Volume per atom and effective electron mass of crystals that contain antimony

The following table gathers 6 crystals that contain antimony. For each of them, the volume per atom and effective electron mass were obtained by calculation with PBE in SIESTA.

| crystal | volume per atom (Å³) | electron mass (mₑ) |
|---|---|---|
| Al3GaSb3As (Cm) | 28.8 | 0.046 |
| K2LiSb (Cmcm) | 36.2 | 0.148 |
| K4ZnSbAs (R3m) | 40.6 | 0.233 |
| K6BiSbO8 (P2) | 17.5 | 0.573 |
| Al4InSb2P3 (Cm) | 25.7 | 0.406 |
| BiSb3PClO4 (Cm) | 18.6 | 0.251 |

The volume per atom spans a range from 17.5 Å³ for K6BiSbO8 up to 40.6 Å³ for K4ZnSbAs. A larger volume per atom mostly goes together with a smaller effective electron mass in this table, although some crystals depart from this. The tendency does not hold for K4ZnSbAs and Al3GaSb3As. Here the crystal with the larger volume per atom, K4ZnSbAs (40.6 Å³ against 28.8 Å³), has the larger effective electron mass: 0.233 mₑ against 0.046 mₑ.

As a rule, PBE slightly overestimates volumes, so the densities it gives are slightly too low.